# Table of mean nearest-neighbour distance and band gap for crystals that contain aluminium

The table lists the mean nearest-neighbour distance and band gap of 16 crystals that contain aluminium. All values were calculated with r2SCAN in the unnamed code.

| crystal | structure | mean nearest-neighbour distance (Å) | band gap (eV) |
|---|---|---|---|
| YAl3In2N6 | P3m1 | 2.172 | 1.57 |
| MnAlNi2 | Heusler | 2.496 | 0.00 |
| Zr3TiAl3Ga | Pm | 2.880 | 0.00 |
| AlNi2 | I4/mmm | 2.431 | 0.00 |
| Al3Ga2InAs5P | Cm | 2.441 | 1.22 |
| Al2Cu | P2_1/m | 2.583 | 0.00 |
| ScAl2InCd2O8 | Pm | 1.982 | 2.14 |
| Al2GaInO6 | P-6m2 | 1.970 | 2.60 |
| CrAl | P4/nmm | 2.492 | 0.00 |
| Zr2AlRh4Sb | R-3m | 2.648 | 0.00 |
| AlGaS3 | R-3 | 2.376 | 2.03 |
| AlGaInP3 | C222_1 | 2.404 | 1.87 |
| Sc2AlRu | P4/mmm | 2.842 | 0.00 |
| TiAl3Ni2 | P4/mmm | 2.534 | 0.00 |
| AlCoAg2 | P4/mmm | 2.670 | 0.00 |
| Mn3AlCo4 | Im-3m | 2.455 | 0.00 |

The largest value of the mean nearest-neighbour distance is 2.880 Å, for Zr3TiAl3Ga. The smallest is 1.970 Å, for Al2GaInO6. The band gap and the mean nearest-neighbour distance tend to move in opposite directions. A larger band gap mostly goes with a smaller mean nearest-neighbour distance. Al3Ga2InAs5P is an exception. Its band gap is larger than that of AlNi2 (1.22 eV against 0.00 eV). But its mean nearest-neighbour distance is larger: 2.441 Å against 2.431 Å.